Using SevenNet 0.13.0 at the SevenNet-l3i5 level, I obtained the outward shift of the neighbours, maximum shift of a host atom and defect formation energy of 7 point defects in crystals that contain nitrogen, as listed below.

```json
[
  {"crystal": "SiGeSnN4", "crystal structure": "P2_1/m", "defect": "N-on-Ge antisite, cell of 28 atoms", "mean outward shift of neighbours (Å)": -0.093, "max. shift of a host atom (Å)": 0.6, "defect formation energy (eV)": 6.7},
  {"crystal": "GaIn3N4", "crystal structure": "P3m1", "defect": "Ga vacancy, cell of 31 atoms", "mean outward shift of neighbours (Å)": 0.277, "max. shift of a host atom (Å)": 0.3, "defect formation energy (eV)": 6.7},
  {"crystal": "Hf2CN", "crystal structure": "P2/m", "defect": "Hf vacancy (site 4 of 4), cell of 23 atoms", "mean outward shift of neighbours (Å)": 0.098, "max. shift of a host atom (Å)": 0.1, "defect formation energy (eV)": 5.5},
  {"crystal": "TiNb3N4", "crystal structure": "P-6m2", "defect": "Nb vacancy (site 1 of 2), cell of 31 atoms", "mean outward shift of neighbours (Å)": 0.100, "max. shift of a host atom (Å)": 0.1, "defect formation energy (eV)": 3.9},
  {"crystal": "ZrHf3N4", "crystal structure": "Pm-3m", "defect": "N vacancy (next to 6 Hf), cell of 31 atoms", "mean outward shift of neighbours (Å)": -0.023, "max. shift of a host atom (Å)": 0.0, "defect formation energy (eV)": 3.0},
  {"crystal": "YScN2", "crystal structure": "P4/mmm", "defect": "N vacancy (next to 4 Sc and 2 Y), cell of 31 atoms", "mean outward shift of neighbours (Å)": 0.129, "max. shift of a host atom (Å)": 0.2, "defect formation energy (eV)": 2.9},
  {"crystal": "GdInN2", "crystal structure": "R-3m", "defect": "Gd-on-In antisite, cell of 28 atoms", "mean outward shift of neighbours (Å)": 0.031, "max. shift of a host atom (Å)": 0.0, "defect formation energy (eV)": -3.1}
]
```

In most cases, the crystal with the higher defect formation energy also has the larger maximum shift of a host atom. I note an exception in the Hf vacancy in Hf2CN and the N vacancy in YScN2: the Hf vacancy in Hf2CN has the higher defect formation energy (5.5 eV, against 2.9 eV for the N vacancy in YScN2), while its maximum shift of a host atom of 0.1 Å is smaller than the 0.2 Å of the N vacancy in YScN2.

The defects are neutral, and their energies are for atoms exchanged with the pure elements.